Crystals of three elements, calculated density of states near the Fermi level and volume per atom

Quantum ESPRESSO calculations with PBE give the density of states near the Fermi level and volume per atom listed here for 8 crystals of three elements. Unlike the other columns, mean atomic mass needs no calculation beyond the formula.

\begin{tabular}{lrrr}
\hline
crystal & DOS within 0.2 eV of the Fermi level (states/eV per atom) & volume per atom (Å³) & mean atomic mass (u) \\
\hline
Fe3CoB4 (Imm2) & 0.556 & 8.0 & 33.7 \\
Mn2AlW (Heusler) & 0.741 & 12.8 & 80.2 \\
B2SbN (Cm) & 0.267 & 12.8 & 39.3 \\
Zr2Hf2N3 (R3m) & 0.652 & 13.6 & 83.1 \\
Ti2CuAg (P4/mmm) & 1.351 & 15.8 & 66.8 \\
TaBrN (Cmmm) & 0.451 & 17.5 & 91.6 \\
BaFe2As2 (I4/mmm) & 0.665 & 19.9 & 79.8 \\
MgSnBi2 (R3m) & 0.206 & 38.5 & 140.2 \\
\hline
\end{tabular}

Volume per atom ranges from 8.0 Å³ for Fe3CoB4 to 38.5 Å³ for MgSnBi2. The mean atomic mass and the volume per atom tend to rise together: a higher mean atomic mass mostly comes with a larger volume per atom. The trend fails for Mn2AlW against Ti2CuAg. Mean atomic mass: 80.2 u and 66.8 u. Volume per atom: 12.8 Å³ and 15.8 Å³. So Mn2AlW has the higher mean atomic mass, yet its volume per atom is smaller. Zr2Hf2N3 and BaFe2As2 likewise go against the tendency. The mean atomic mass of Zr2Hf2N3 is higher (83.1 u against 79.8 u), and still its volume per atom is smaller (13.6 Å³ against 19.9 Å³).